## Crystals of space group P4/mmm: calculated density and mean nearest-neighbour distance

We collect here the density and mean nearest-neighbour distance of 10 crystals of space group P4/mmm. Each value was computed with LDA using SIESTA 5.4.2.

```
crystal,density (g/cm³),mean nearest-neighbour distance (Å)
Ga2Ir,10.838,2.5490
Ba2NbSnO6,6.956,2.1981
Sr2NbSnO6,6.113,2.1709
Al2CuIr,10.014,2.5451
Al2NiCu,6.152,2.4722
BaMgO2,4.955,2.5137
Mg4GeSn,3.478,2.7947
SrCaZr2O6,4.952,2.2057
Zr2CN,7.153,2.2937
Co2NiSn,10.197,2.5686
```

Mg4GeSn shows the largest mean nearest-neighbour distance in the table, with 2.7947 Å. Sr2NbSnO6 lies at the other end, with 2.1709 Å. The density varies without a clear dependence on the mean nearest-neighbour distance.

The calculations do not establish that all of these crystals can be made. Several exist only as theoretical structures.